**Elastic constant C33, Debye temperature and shear modulus of crystals of three elements**

Listed are 18 crystals of three elements and their elastic constant C33, Debye temperature and shear modulus. The calculations used MACE-MPA-0 and were carried out in MACE 0.3.16.

| crystal | structure | C33 (GPa) | elastic Debye temperature (K) | shear modulus (GPa) |
|---|---|---|---|---|
| SiGe5N8 | I-4 | 267.2 | 629.43 | 95.36 |
| Zr4AlC3 | P6_3/mmc | 344.2 | 617.45 | 125.61 |
| Mg3ZnO4 | P3m1 | 200.0 | 540.01 | 47.73 |
| AlCo2W | P4/mmm | 396.1 | 481.51 | 124.14 |
| Al8SbP7 | R3m | 162.4 | 461.66 | 39.77 |
| Hf4MoN5 | R-3m | 367.5 | 437.37 | 111.56 |
| MnFe2Ni | P3m1 | 318.4 | 437.28 | 72.96 |
| Fe6Ge2B | P-62m | 221.2 | 431.34 | 67.95 |
| AlGa2P3 | P3m1 | 156.2 | 420.37 | 41.79 |
| MgZn5O6 | R3 | 194.7 | 413.43 | 40.76 |
| NbSiC2 | P-4m2 | 219.5 | 407.56 | 38.51 |
| Nb2WMo2 | I4/mmm | 487.1 | 364.17 | 86.19 |
| Al2Fe3Mo3 | R-3m | 330.0 | 342.20 | 46.03 |
| Na4RhO4 | I4/m | 96.4 | 332.40 | 19.98 |
| MnFe2Pt | P-6m2 | 247.1 | 296.04 | 50.47 |
| CdGeAs2 | I-42d | 59.0 | 214.06 | 19.15 |
| Ge4TeS3 | R3m | 13.8 | 156.77 | 8.09 |
| Ag2ICl | R-3m | 43.7 | 111.03 | 5.74 |

The elastic constant C33 is highest for Nb2WMo2, at 487.1 GPa, and lowest for Ge4TeS3, at 13.8 GPa. In most pairs of crystals, the one with the higher shear modulus also has the higher elastic constant C33. Compare Zr4AlC3 with Nb2WMo2. With 125.61 GPa against 86.19 GPa, Zr4AlC3 has the higher shear modulus. Its elastic constant C33, however, is lower, at 344.2 GPa against 487.1 GPa.